### Crystals of space group C2/m that contain oxygen: band gaps

PBEsol calculations performed in FLEUR provide the band gaps of the 15 crystals of space group C2/m that contain oxygen collected here. All values refer to crystal structures that had been relaxed with r2SCAN in an earlier step. Of the quantities in the table, the mean atomic mass alone is fixed by the formula and is not a calculated result.

| crystal | mean atomic mass (u) | band gap (eV) |
|---|---|---|
| Al2O3 | 20.39 | 4.6 |
| TiRuSb2O6 | 48.85 | 0.0 |
| ZnSn2O3 | 58.47 | 1.3 |
| SiGe3O8 | 31.16 | 2.4 |
| ZnGe2O3 | 43.11 | 1.9 |
| MgZnO2 | 30.42 | 2.0 |
| SiO2 | 20.03 | 5.9 |
| GeO2 | 34.88 | 2.3 |
| NaNiO2 | 28.42 | 0.0 |
| TaNO | 70.32 | 2.2 |
| HfTiGe2O8 | 41.63 | 1.4 |
| Ti3WO8 | 37.95 | 0.0 |
| Al2GaAg3O6 | 45.27 | 1.2 |
| Li2VMoO4 | 28.10 | 0.0 |
| Ba2TaBiO6 | 76.06 | 2.4 |

Band gap and mean atomic mass do not appear to be related in any clear way here. Averaged over the 3 crystals that contain titanium, the band gap is 0.5 eV. For the remaining crystals the mean is 2.2 eV.